The density and mean nearest-neighbour distance shown here were obtained from PET-OMat-S+D3(BJ) calculations in UPET for 12 crystals that contain sulfur. The mean atomic mass followed from the formula and was therefore not one of the calculated results.

| crystal | structure | mean atomic mass (u) | density (g/cm³) | mean nearest-neighbour distance (Å) |
|---|---|---|---|---|
| AlS | P6_3/mmc | 29.5 | 2.31 | 2.3117 |
| Al5AuS8 | F-43m | 42.0 | 3.85 | 2.3349 |
| Al3Se2S | Cm | 45.2 | 3.18 | 2.3838 |
| Zr4HfPtS12 | C2/m | 62.4 | 4.87 | 2.4975 |
| LiGaS2 | R3m | 35.2 | 3.01 | 2.2449 |
| ZnSnS3 | R-3 | 56.1 | 4.44 | 2.3335 |
| Sn5Se2S8 | P-3m1 | 67.2 | 4.82 | 2.6070 |
| Ga4In2Se3S3 | Cm | 70.1 | 4.74 | 2.4260 |
| Na4Ag4Te2SeS | I4mm | 74.1 | 5.54 | 2.8251 |
| WMo2S6 | Cm | 63.1 | 5.98 | 2.4000 |
| Mo4Se7S | Cm | 80.7 | 6.88 | 2.4931 |
| Zn2CdS3 | Imm2 | 56.6 | 4.43 | 2.3617 |

At the top end, the mean nearest-neighbour distance of Na4Ag4Te2SeS was 2.8251 Å. At the bottom end was LiGaS2, with a mean nearest-neighbour distance of 2.2449 Å. When the crystals were compared, those with a higher mean atomic mass mostly also had a larger mean nearest-neighbour distance.

An exception to this was Ga4In2Se3S3: its mean atomic mass (70.1 u) was higher than that of Zr4HfPtS12 (62.4 u), but its mean nearest-neighbour distance (2.4260 Å) was smaller than that of Zr4HfPtS12 (2.4975 Å). A second departure from the tendency appeared for Mo4Se7S against Sn5Se2S8. The higher mean atomic mass belonged to Mo4Se7S (80.7 u, compared with 67.2 u for Sn5Se2S8), but the mean nearest-neighbour distance we calculated for Mo4Se7S (2.4931 Å) is smaller than that for Sn5Se2S8 (2.6070 Å).